What follows are 9 point defects in crystals that contain tungsten with their distance to the site's neighbours and change in volume per atom. Every value comes from our own PBE+D3(BJ) calculations in VASP.

```
crystal   crystal structure                      defect  mean distance to neighbours (Å)  change in volume (%)
NbWSe2S2              P-6m2                      25% Sb                            2.697                  3.49
WS2                P6_3/mmc                      25% As                            2.671                  1.48
W4Se3S5                  Cm                    12.5% Sb                            2.630                  3.87
VW2MoS8                Pmm2  Bi-doped, cell of 24 atoms                            2.615                  5.72
VWSe4                 P-6m2  Sc-doped, cell of 24 atoms                            2.613                  2.27
NbWS4                 P-6m2                     2.78% P                            2.429                 -0.16
WMoS4                   R3m  Ta-doped, cell of 24 atoms                            2.429                  0.07
W2Se3S                P-3m1                       25% P                            2.411                 -0.25
WMoSeS3                P3m1   N-doped, cell of 36 atoms                            2.022                 -0.92
```

On the whole, the distance to the site's neighbours goes up as the change in volume per atom goes up. Expect some exceptions. An exception to watch for is Bi-doped VW2MoS8. Its change in volume per atom of 5.72 % is above the 3.49 % of NbWSe2S2 with 25% Sb, and still its distance to the site's neighbours (2.615 Å) is smaller than that of NbWSe2S2 with 25% Sb (2.697 Å). No crystal in the table has a change in volume per atom above that of Bi-doped VW2MoS8 (5.72 %) or below that of N-doped WMoSeS3 (-0.92 %).